We calculated the minimum direct gaps of 14 crystals of four elements. The method was PBE, and the program was VASP 6.6.1. The results are in the table. The geometries came from an earlier relaxation with PBEsol. Unlike the other columns, the mean atomic mass was not computed. It was derived from the formula.

```
crystal	structure	minimum direct gap (eV)	mean atomic mass (u)
Pb5TeSeS3	R3m	0.4	134
LiLu4AlSe8	F-43m	0.7	98
Al2Ga3Sb3As2	Imm2	0.3	78
SrCuBiS3	Cmcm	1.7	76
GeSnSeS	R3m	0.2	76
HfTiPb2O6	P4/mmm	1.7	74
Ba2LaTaO6	Pmm2	3.4	69
Al3Ga2InAs6	Pm	0.8	65
Si3Ge3SnC	Cm	0.2	54
Ca2ZrHfO6	P4/mmm	3.8	45
SrMoSnO6	P312	2.2	44
Sc2AlIn2N5	Cm	1.9	42
TaNbAl2O8	Cm	3.9	38
Al2SiGeO7	Cm	3.7	24
```

Among the crystals that contain oxygen, 6 in all, the minimum direct gap averaged 3.1 eV. The remaining crystals averaged 0.8 eV. A higher mean atomic mass generally went with a smaller minimum direct gap. This was a tendency, not a strict rule. The tendency failed for SrCuBiS3 and Si3Ge3SnC. SrCuBiS3 had a higher mean atomic mass (76 u against 54 u). But its minimum direct gap of 1.7 eV was larger than the 0.2 eV of Si3Ge3SnC.